# How crystals of space group Immm compare: mean nearest-neighbour distance and formation energy

Here are 9 crystals of space group Immm with their mean nearest-neighbour distance and formation energy. None of these numbers were measured. They come from PBEsol calculations run in GPAW. The mean atomic mass is simply worked out from the chemical formula, not from the calculations.

| crystal | mean atomic mass (u) | mean nearest-neighbour distance (Å) | formation energy (eV/atom) |
|---|---|---|---|
| Cr2MoB12 | 22.0 | 1.8225 | −0.278 |
| Al3Cu2 | 41.6 | 2.6358 | −0.097 |
| ZrCo2Si6 | 42.0 | 2.3735 | −0.509 |
| Hf2TiV2N5 | 57.7 | 2.1068 | −1.533 |
| Na2PtS2 | 61.0 | 2.5962 | −0.871 |
| Rb5Br2Cl3 | 69.3 | 3.2858 | −1.943 |
| Tl2BiAsCl8 | 81.4 | 2.6242 | −0.877 |
| Zn2PbSe3 | 95.8 | 2.6398 | −0.387 |
| AgAu2 | 167.3 | 2.8684 | −0.048 |

- The mean nearest-neighbour distance ranges from 1.8225 Å for Cr2MoB12 up to 3.2858 Å for Rb5Br2Cl3.
- Crystals with a larger mean nearest-neighbour distance mostly have a higher mean atomic mass as well. The rule is not strict, though.
- Not every crystal fits. Al3Cu2 has a larger mean nearest-neighbour distance than Hf2TiV2N5, 2.6358 Å against 2.1068 Å. Yet its mean atomic mass is lower, 41.6 u against 57.7 u.
- A further case involves Rb5Br2Cl3 and Zn2PbSe3. With a mean nearest-neighbour distance of 3.2858 Å, Rb5Br2Cl3 is ahead of Zn2PbSe3, which has 2.6398 Å. But the mean atomic mass of Rb5Br2Cl3 comes to 69.3 u, and that of Zn2PbSe3 to 95.8 u. So the mean atomic mass of Rb5Br2Cl3 is lower.